**Computed maximum atomic spin moment, maximum shift of a host atom and gap between filled and empty levels of fluorine vacancies**

The following table gives the maximum atomic spin moment, maximum shift of a host atom and gap between filled and empty levels of 8 fluorine vacancies. The values are results of PBE calculations carried out in VASP.

| crystal | crystal structure | defect | max. spin moment of an atom (μB) | max. shift of a host atom (Å) | gap between filled and empty levels (eV) |
|---|---|---|---|---|---|
| Na3ZrF8 | Cmcm | F vacancy (next to 1 Na and 1 Zr), cell of 23 atoms | 0.4 | 0.8 | 0.112 |
| MgMn3F8 | Immm | F vacancy (site 3 of 3), cell of 23 atoms | 4.6 | 0.2 | 0.000 |
| Mg3ZnF8 | Pmmm | F vacancy (site 2 of 4), cell of 35 atoms | 0.1 | 0.2 | 0.312 |
| MgF2 | Imma | F vacancy (2-fold site), cell of 23 atoms | 0.1 | 0.1 | 0.749 |
| K3CO3F | R-3c | F vacancy, cell of 31 atoms | 0.0 | 0.1 | 0.264 |
| Ca3PbF8 | Pm-3m | F vacancy, cell of 23 atoms | 0.2 | 0.3 | 0.702 |
| H4NF | P6_3mc | F vacancy, cell of 35 atoms | 0.0 | 0.0 | 0.000 |
| LuF3 | P-3c1 | F vacancy (next to 9 F and 3 Lu), cell of 23 atoms | 0.2 | 0.5 | 0.879 |

The maximum shift of a host atom ranges from 0.0 Å for the F vacancy in H4NF to 0.8 Å for the F vacancy in Na3ZrF8. Sorting the table by maximum atomic spin moment shows the maximum shift of a host atom increasing for the most part. The tendency fails for the F vacancy in MgMn3F8 relative to the F vacancy in LuF3: the maximum atomic spin moment is larger for the F vacancy in MgMn3F8 (4.6 μB, as against 0.2 μB), whereas the maximum shift of a host atom is smaller (0.2 Å, as against 0.5 Å).